The density and mean nearest-neighbour distance of 15 crystals of four elements follow. They were calculated with VASP 6.6.1, using rev-vdW-DF2. Mean atomic mass comes from the chemical formula alone, not from the calculations.

| crystal | structure | density (g/cm³) | mean atomic mass (u) | mean nearest-neighbour distance (Å) |
|---|---|---|---|---|
| NbSi5Ge3C3 | P3m1 | 4.559 | 41 | 2.17 |
| In3B3AsN5 | P3m1 | 6.214 | 43 | 1.83 |
| Ti2Si3Sn2C3 | R3m | 4.873 | 45 | 2.11 |
| CuAgGe4N6 | Amm2 | 6.012 | 45 | 1.92 |
| Mg2Al2Te2S3 | P-3m1 | 3.482 | 50 | 2.44 |
| Nb2Sn2SeS7 | P3m1 | 4.758 | 61 | 2.56 |
| TaMo3Se4S4 | P3m1 | 6.480 | 76 | 2.49 |
| WMoP2Br2 | P-6m2 | 7.448 | 84 | 2.55 |
| MgPbSeS | Amm2 | 5.725 | 86 | 2.69 |
| WSnSe2S2 | P-6m2 | 6.777 | 87 | 2.58 |
| ReMoSe3S | P3m1 | 7.873 | 92 | 2.50 |
| ZrPbSe2S | R3m | 6.109 | 98 | 2.69 |
| MnGa2GeTe5 | P3m1 | 6.306 | 101 | 2.75 |
| TaSnTe2S2 | P-6m2 | 6.999 | 103 | 2.73 |
| Bi6Te3Se4S2 | P-1 | 7.376 | 134 | 2.89 |

There is a positive tendency. Where the mean atomic mass is higher, the mean nearest-neighbour distance is mostly larger too. An exception: CuAgGe4N6 has a higher mean atomic mass than NbSi5Ge3C3 (45 u against 41 u). Its mean nearest-neighbour distance is smaller all the same (1.92 Å against 2.17 Å). The mean nearest-neighbour distance is largest for Bi6Te3Se4S2, 2.89 Å, and smallest for In3B3AsN5, 1.83 Å.